Calculations with PBEsol in the unnamed plane-wave code provided the mean nearest-neighbour distance and density of states near the Fermi level of 12 crystals of space group R-3m, which are listed in the table below. The mean atomic mass requires no calculation, since it is determined by the formula alone.

<table>
<tr><th>crystal</th><th>mean nearest-neighbour distance (Å)</th><th>DOS within 0.2 eV of the Fermi level (states/eV per atom)</th><th>mean atomic mass (u)</th></tr>
<tr><td>InP3</td><td>2.3179</td><td>0.13</td><td>51.94</td></tr>
<tr><td>Al4CuPt</td><td>2.4949</td><td>0.35</td><td>61.09</td></tr>
<tr><td>TiWC2</td><td>2.1520</td><td>0.31</td><td>63.93</td></tr>
<tr><td>Hf5Al2C3</td><td>2.3911</td><td>0.26</td><td>98.24</td></tr>
<tr><td>Ru4Mo3</td><td>2.7091</td><td>1.20</td><td>98.88</td></tr>
<tr><td>Ag5I2N</td><td>2.5595</td><td>0.19</td><td>100.89</td></tr>
<tr><td>HgAsSe2</td><td>2.7717</td><td>0.46</td><td>108.36</td></tr>
<tr><td>Hf3N2</td><td>2.2533</td><td>0.34</td><td>112.70</td></tr>
<tr><td>CuAuSn</td><td>2.5799</td><td>0.34</td><td>126.41</td></tr>
<tr><td>Ca3CdPt3Pb</td><td>2.9071</td><td>0.43</td><td>128.14</td></tr>
<tr><td>Nb4W3</td><td>2.7254</td><td>0.97</td><td>131.88</td></tr>
<tr><td>MgSn2Bi2</td><td>3.0487</td><td>0.36</td><td>135.94</td></tr>
</table>

For most pairs of crystals, the one with the higher density of states near the Fermi level also has the larger mean nearest-neighbour distance. The trend does not hold for Ru4Mo3 and MgSn2Bi2. Although the density of states near the Fermi level of Ru4Mo3 is higher, at 1.20 states/eV per atom compared with 0.36 states/eV per atom, its mean nearest-neighbour distance is smaller: 2.7091 Å against 3.0487 Å.

The trend also fails for Hf3N2 relative to Ag5I2N. Although the density of states near the Fermi level of Hf3N2, at 0.34 states/eV per atom, is higher than the 0.19 states/eV per atom of Ag5I2N, the mean nearest-neighbour distance of Hf3N2 is smaller, with 2.2533 Å compared with 2.5595 Å. The highest density of states near the Fermi level in the table belongs to Ru4Mo3 (1.20 states/eV per atom), the lowest to InP3 (0.13 states/eV per atom).